Listed below are 6 single layers with their mean nearest-neighbour distance, ionisation energy, electron affinity and minimum direct gap. All values were calculated with PBEsol, using ABINIT.

| crystal | mean nearest-neighbour distance (Å) | ionisation energy (eV) | electron affinity (eV) | minimum direct gap (eV) |
|---|---|---|---|---|
| PbI2 | 3.216 | 6.33 | 3.87 | 2.823 |
| InI | 3.169 | 4.72 | 2.80 | 1.910 |
| InBr | 2.967 | 4.96 | 2.74 | 2.220 |
| InCl | 2.808 | 5.20 | 2.58 | 2.631 |
| PtTe2 | 2.685 | 4.77 | 4.05 | 1.077 |
| AlN | 1.799 | 5.42 | 2.45 | 3.657 |

At the top of the range in minimum direct gap stands AlN, with 3.657 eV. At the bottom stands PtTe2, with 1.077 eV. As a rule, though with exceptions, a crystal with a higher ionisation energy here also has a larger minimum direct gap. One exception: PbI2 has a higher ionisation energy than AlN, 6.33 eV against 5.42 eV, but a smaller minimum direct gap, 2.823 eV against 3.657 eV.